The table lists 10 crystals that contain arsenic with their bulk modulus and shear modulus. We calculate all values with PBE in GPAW 26.7.0.

| crystal | structure | bulk modulus (GPa) | shear modulus (GPa) |
|---|---|---|---|
| Mg3As2 | P-3m1 | 53.3 | 23 |
| Al3AsP2 | Pmm2 | 77.4 | 44 |
| In4SbAs3 | P-43m | 46.0 | 23 |
| Al3Ga3Bi2SbAs3 | Cm | 50.7 | 28 |
| Ca3AsN | Pm-3m | 60.6 | 52 |
| GaCuAsCl | Cc | 23.7 | 12 |
| Na4Ag2SbAs | Amm2 | 26.2 | 15 |
| Al4AsP3 | Pm | 70.2 | 41 |
| AlGa5As6 | C222 | 63.5 | 40 |
| Li3As | Fm-3m | 39.6 | 32 |

- GaCuAsCl shows the lowest shear modulus, 12 GPa. Ca3AsN shows the highest, 52 GPa.
- The bulk modulus and the shear modulus tend to rise together. A higher bulk modulus usually goes with a higher shear modulus.
- An exception is Mg3As2 against Li3As: Mg3As2 has the higher bulk modulus of the two (53.3 GPa against 39.6 GPa), yet its shear modulus of 23 GPa is lower than that of Li3As (32 GPa).

Calculations like these leave open whether each crystal can actually be made. A few may exist only on paper.